We compute the band gap and surface energy of 12 films that contain arsenic with PBE, using GPAW, and collect the results in the table below.

\begin{tabular}{lrrrr}
\hline
crystal & crystal structure & film & band gap (eV) & surface energy (J/m²) \\
\hline
Nb2AsP(010) & Imm2 & 5.1 Å & 0.00 & 2.486 \\
NbVAsP(100) & Imm2 & 6.6 Å & 0.00 & 2.229 \\
RuOsAs4(110) & P2/m & 8.0 Å & 0.00 & 1.260 \\
CaPd2As2(100) & I4/mmm & 6.5 Å & 0.00 & 0.759 \\
Al6As5P(10-10) & P31m & 6.0 Å & 1.04 & 0.703 \\
CaZn2As2(10-11) & P-3m1 & 12.9 Å & 0.75 & 0.702 \\
BaCoNiAs2(100) & I-4m2 & 8.1 Å & 0.00 & 0.657 \\
GaAlAs2(11-20) & P3m1 & 10.1 Å & 1.36 & 0.557 \\
Mg2CuAgAs2(001) & P-4m2 & 6.6 Å & 0.00 & 0.502 \\
Al3SbAs2(11-20) & P3m1 & 4.2 Å & 1.76 & 0.486 \\
Al2Ga2InAs5(010) & Cm & 4.1 Å & 1.75 & 0.467 \\
ZnAs(001) & Pbca & 3.8 Å & 1.04 & 0.435 \\
\hline
\end{tabular}

Nb2AsP(010) has the highest surface energy in the table (2.486 J/m²), and ZnAs(001) has the lowest surface energy (0.435 J/m²). The band gap and the surface energy run in opposite directions: where the band gap is larger, the surface energy is usually lower. The trend does not hold for Al6As5P(10-10) and Mg2CuAgAs2(001). Although the band gap of Al6As5P(10-10) is larger (1.04 eV against 0.00 eV), its surface energy is higher (0.703 J/m² against 0.502 J/m²). We split the table into the 3 crystals that contain phosphorus and the others. Their mean surface energy is 1.806 J/m² and 0.647 J/m², respectively.